# Table of distance to the site's neighbours and maximum gap near the Fermi level for point defects in crystals that contain tellurium

The table lists the distance to the site's neighbours and maximum gap near the Fermi level of 9 point defects in crystals that contain tellurium, calculated with PBE in Quantum ESPRESSO 7.5.

\begin{tabular}{lrrrr}
\hline
crystal & crystal structure & defect & mean distance to neighbours (Å) & max. gap near the Fermi level (eV) \\
\hline
Bi2Te3 & – & Sb-doped, sheet, cell of 35 atoms & 3.227 & 0.793 \\
PbTe & rock salt & Sb-doped, cell of 32 atoms & 3.191 & 0.618 \\
Pb2TeS & R-3m & 25\% As & 3.090 & 0.291 \\
Mg2TeSe & P-4m2 & I-doped, cell of 32 atoms & 2.996 & 1.784 \\
Pb6Te5Se & C2/m & P-doped, cell of 24 atoms & 2.985 & 0.547 \\
WTe2 & – & 14.3\% In, sheet & 2.938 & 0.298 \\
CdTe & zinc blende & Cl-doped, cell of 32 atoms & 2.921 & 0.487 \\
CrGeTe3 & – & 25\% V, sheet & 2.805 & 0.257 \\
ZnTe & zinc blende & Ag-doped, cell of 32 atoms & 2.759 & 1.009 \\
\hline
\end{tabular}

No clear trend connects distance to the site's neighbours with maximum gap near the Fermi level in this table. Similar distance to the site's neighbours does not mean similar maximum gap near the Fermi level: I-doped Mg2TeSe and P-doped Pb6Te5Se have 2.996 Å and 2.985 Å, but 1.784 eV and 0.547 eV.